### Point defects in crystals that contain tungsten and their maximum gap near the Fermi level, defect formation energy and maximum shift of a host atom

The maximum gap near the Fermi level, defect formation energy and maximum shift of a host atom of 12 point defects in crystals that contain tungsten were computed with PBE+D3(BJ) in the unnamed code. The table collects the results.

| crystal | crystal structure | defect | max. gap near the Fermi level (eV) | defect formation energy (eV) | max. shift of a host atom (Å) |
|---|---|---|---|---|---|
| W3MoS8 | Pmm2 | S-on-W antisite (site 2 of 3), cell of 24 atoms | 0.336 | 5.72 | 0.06 |
| WS2 | R3m | S interstitial, cell of 37 atoms | 0.794 | 5.58 | 0.81 |
| WMo3Se4S4 | Cm | S vacancy (site 3 of 4), cell of 23 atoms | 0.268 | 3.44 | 0.06 |
| WMoSe4 | P-6m2 | Se vacancy (next to 3 W), cell of 23 atoms | 0.551 | 3.21 | 0.10 |
| WMo3Se8 | P-6m2 | Se interstitial, cell of 37 atoms | 0.473 | 2.38 | 1.60 |
| WSe2 | P6_3/mmc | Cu interstitial, cell of 25 atoms | 0.478 | 2.07 | 0.21 |
| W4SeS7 | P3m1 | S interstitial, cell of 49 atoms | 0.518 | 1.78 | 1.55 |
| WMoSe2S2 | P-6m2 | Se-on-S antisite, cell of 24 atoms | 0.787 | 0.56 | 0.03 |
| WMoSeS3 | P3m1 | Se-on-S antisite (site 2 of 3), cell of 24 atoms | 0.709 | 0.47 | 0.03 |
| WMoS4 | Pm | W-on-Mo antisite, cell of 36 atoms | 0.916 | 0.18 | 0.01 |
| WSeS | C2/m | S-on-Se antisite (site 1 of 2), cell of 24 atoms | 0.891 | −0.57 | 0.03 |
| W2SeS3 | Pmm2 | S-on-Se antisite, cell of 24 atoms | 0.874 | −0.62 | 0.02 |

In general, a larger maximum gap near the Fermi level goes with a lower defect formation energy, with some exceptions. The tendency does not hold for the S interstitial in WS2 and the Cu interstitial in WSe2. Although the maximum gap near the Fermi level of the S interstitial in WS2 is larger (0.794 eV against 0.478 eV), its defect formation energy is higher (5.58 eV against 2.07 eV). The W-on-Mo antisite in WMoS4 and the S-on-Se antisite in W2SeS3 likewise depart from the trend. Of the two, the W-on-Mo antisite in WMoS4 has the larger maximum gap near the Fermi level (0.916 eV and 0.874 eV). The defect formation energy of the W-on-Mo antisite in WMoS4 (0.18 eV) is nonetheless higher than that of the S-on-Se antisite in W2SeS3 (−0.62 eV). The S interstitial in WS2 and the Se-on-S antisite in WMoSe2S2 have nearly the same maximum gap near the Fermi level, 0.794 eV and 0.787 eV. Their defect formation energies differ clearly, 5.58 eV against 0.56 eV. The defects carry no charge. Their energies refer to atoms exchanged with the pure elements.